Table of band gap and mean nearest-neighbour distance for sheets that contain molybdenum

Below are the band gap and mean nearest-neighbour distance of 10 sheets that contain molybdenum. They were calculated with LDA. The program was VASP.

```
crystal             form  band gap (eV)  mean nearest-neighbour distance (Å)
W2MoTe6     single layer           1.22                                2.694
HfMoS4      single layer           0.00                                2.421
WMoTe3Se    single layer           1.19                                2.604
Mo4Te2SeS5  single layer           1.47                                2.437
MoTeO6      single layer           0.00                                1.816
ReMoTe4     single layer           0.00                                2.673
MoO3        single layer           1.50                                1.750
MoAsF           2 layers           0.48                                2.280
ReMoS4      single layer           0.00                                2.373
WMoAs2I2    single layer           0.00                                2.613
```

Knowing the band gap of a crystal here says little about its mean nearest-neighbour distance.